VASP was used with PBE to calculate volume per atom and density. The calculations cover 6 crystals of space group C2 that contain chlorine. The table below gives the results. The column for mean atomic mass does not come from the calculations. It is derived from the formula of each crystal.

| crystal | volume per atom (Å³) | mean atomic mass (u) | density (g/cm³) |
|---|---|---|---|
| LiCl | 17.03 | 21.2 | 2.067 |
| Be3Cl2 | 19.95 | 19.6 | 1.630 |
| Na4ICl3 | 26.41 | 40.7 | 2.556 |
| Na3TlCl4 | 26.81 | 51.9 | 3.214 |
| SnBrCl3 | 29.17 | 61.0 | 3.472 |
| PdCl4 | 39.03 | 49.6 | 2.112 |

The mean atomic mass and the volume per atom mostly rise together. Where the mean atomic mass is higher, the volume per atom is usually larger too. The tendency does not hold for every pair. For LiCl, the mean atomic mass is higher than for Be3Cl2 (21.2 u and 19.6 u), but the volume per atom is smaller (17.03 Å³ and 19.95 Å³). The largest volume per atom in the table is that of PdCl4, 39.03 Å³. The smallest is that of LiCl, 17.03 Å³.